For 16 crystals that contain selenium, the band gaps given here were calculated with G0W0@LDA, using ABINIT. Relaxation of the crystal structures had been carried out beforehand with PBE. No calculation enters the mean atomic mass, which is determined by the formula of each crystal.

```
crystal	band gap (eV)	mean atomic mass (u)
Mg3Se2S (P3m1)	3.71	43.82
SrSe (rock salt)	3.50	83.30
CsAu3Se2 (P-3m1)	3.08	146.96
RbAu3Se2 (P-3m1)	2.45	139.05
YHSe (P-6m2)	2.30	56.30
Zn2SeS (P3m1)	2.12	60.45
Zn3Se2S (P3m1)	1.81	64.36
ZnSe (zinc blende)	1.81	72.18
ZrCdSeC (P3m1)	1.50	73.65
NaBiTeSe (P3m1)	1.46	109.64
MgZrSeC (P3m1)	1.40	51.63
NaAu3Se2 (P-3m1)	1.17	128.64
CdSe (wurtzite)	1.05	95.69
Cd3Se2S (P3m1)	1.00	87.87
ZrSe2 (P4_2/nmc)	0.68	83.06
ZrHfSe4 (P-4m2)	0.54	97.60
```

- With 3.71 eV, Mg3Se2S shows the largest band gap of the set, while ZrHfSe4, with 0.54 eV, shows the smallest.
- The values of the band gap and of the mean atomic mass appear largely unrelated in the present selection.
- Averaged over the 4 crystals that contain zirconium, the band gap is 1.03 eV. For the others it is 2.12 eV.